# Crystals of four elements and their degree of spin polarisation near the Fermi level, density of states near the Fermi level and maximum atomic spin moment

The table holds calculated degree of spin polarisation near the Fermi level, density of states near the Fermi level and maximum atomic spin moment. It covers 8 crystals of four elements. The calculations used LDA in CP2K. Before these calculations, the structures were relaxed with rev-vdW-DF2. The mean atomic mass is taken directly from the formula.

```
crystal	structure	degree of spin polarisation (%)	mean atomic mass (u)	DOS within 0.2 eV of the Fermi level (states/eV per atom)	max. spin moment of an atom (μB)
VGe2SbTe5	P3m1	91.28	106.22	0.4	2.608
CrBiS2Br2	Pmm2	99.92	80.82	0.3	3.342
TiMoTe2S2	P-6m2	17.48	77.19	0.7	0.219
Cr2PIBr2	Pmm2	99.99	70.28	0.3	3.587
MnInPCl	R3m	16.75	59.05	0.6	3.232
TiMnS2Br2	Pmm2	7.07	54.46	0.6	4.080
VMnBr2N2	P-6m2	6.68	48.95	0.5	4.554
MnCrP2S6	C2	37.10	36.12	0.3	4.270
```

As a rule, the degree of spin polarisation near the Fermi level is lower where the density of states near the Fermi level is higher. The rule is not strict. Compare TiMoTe2S2 and VMnBr2N2. The density of states near the Fermi level of TiMoTe2S2 is higher: 0.7 states/eV per atom against 0.5 states/eV per atom. But its degree of spin polarisation near the Fermi level is higher: 17.48 % against 6.68 %. Split the table. The 4 crystals that contain manganese average 16.90 % in degree of spin polarisation near the Fermi level. The others average 77.17 %.